With VASP 6.6.1, the minimum direct gaps were computed at the PBE level for 7 crystals that contain sodium, which are collected in the following table. The mean atomic mass is not a calculated result but follows directly from the chemical formula.

| crystal | structure | minimum direct gap (eV) | mean atomic mass (u) |
|---|---|---|---|
| Na4H3F | P4/mmm | 4.6 | 14.25 |
| NaLaTi2O6 | Cmmm | 2.0 | 35.36 |
| Na3AsS4 | P-42_1c | 1.5 | 34.02 |
| NaGe3P3 | Pmc2_1 | 1.4 | 47.69 |
| Na2Nb2S3O3 | R3 | 1.3 | 37.60 |
| NaInGeS4 | P6_3 | 1.2 | 48.38 |
| NaGe | I4_1/acd | 0.8 | 47.81 |

Among the listed crystals, the minimum direct gap of Na4H3F is largest and that of NaGe is smallest, with 4.6 eV and 0.8 eV respectively. For most crystals in the table, a higher mean atomic mass is accompanied by a smaller minimum direct gap. An exception to this tendency is NaLaTi2O6: its mean atomic mass is higher than that of Na3AsS4 (35.36 u against 34.02 u), yet its minimum direct gap is larger (2.0 eV against 1.5 eV). Of the crystals listed, 3 contain germanium. Their mean minimum direct gap is 1.1 eV, against 2.4 eV for the remaining entries.